Work function and density of states near the Fermi level for a set of films with (11-20) faces

Each of the 10 films with (11-20) faces below was calculated with LDA in VASP 6.6.1, and the table gives the resulting work function and density of states near the Fermi level. The crystal structures were relaxed beforehand with PBE, a different method from the one used for these values.

```
crystal          crystal structure   film  work function (eV)  DOS within 0.2 eV of the Fermi level (states/eV per atom)
CuRh(11-20)                WC type  4.0 Å               4.815                                                        1.4
Y2C(11-20)                    R-3m  5.4 Å               3.135                                                        1.2
NiPdTeSe(11-20)               P3m1  4.0 Å               4.773                                                        1.1
Ti2O(11-20)              CdI2 type  4.5 Å               3.521                                                        1.0
CoSi2(11-20)             CdI2 type  4.2 Å               4.878                                                        1.0
TaNbC(11-20)                  P3m1  6.3 Å               3.789                                                        1.0
TiMoC(11-20)                  P3m1  4.5 Å               3.830                                                        0.9
NbP(11-20)                 WC type  8.3 Å               4.337                                                        0.6
TiSiN2(11-20)                 R-3m  8.3 Å               4.462                                                        0.4
Bi(11-20)                     R-3m  4.6 Å               4.317                                                        0.3
```

The work functions do not follow the densities of states near the Fermi level in any clear way in these data. Split by whether they contain carbon, the crystals give mean work functions of 3.585 eV (the 3 that do) and 4.443 eV (the rest). The work function is largest for CoSi2(11-20) (4.878 eV) and smallest for Y2C(11-20) (3.135 eV).